Listed are 6 crystals of space group R3 that contain oxygen with their lattice parameter c, density and mean nearest-neighbour distance, all calculated with LDA+U as implemented in SIESTA.

| crystal | c (Å) | density (g/cm³) | mean nearest-neighbour distance (Å) |
|---|---|---|---|
| LiTiSnSbO6 | 13.658 | 5.6 | 2.02 |
| TiMn2SnO6 | 13.768 | 5.6 | 2.00 |
| Mg2TiSnO6 | 13.842 | 4.8 | 1.98 |
| HfMn2SnO6 | 14.080 | 7.2 | 2.04 |
| ZrMn2SnO6 | 14.147 | 5.9 | 2.05 |
| TiPbBi2O6 | 14.642 | 8.8 | 2.09 |

TiPbBi2O6 has the largest lattice parameter c in the table (14.642 Å), and LiTiSnSbO6 has the smallest lattice parameter c (13.658 Å). The lattice parameter c tends to follow the mean nearest-neighbour distance: a larger mean nearest-neighbour distance usually comes with a larger lattice parameter c. The tendency does not hold for LiTiSnSbO6 and Mg2TiSnO6. With a larger mean nearest-neighbour distance (2.02 Å against 1.98 Å), LiTiSnSbO6 still has a smaller lattice parameter c (13.658 Å against 13.842 Å).

Whether all of these crystals can be made is beyond what such calculations show. A few exist only as computed structures.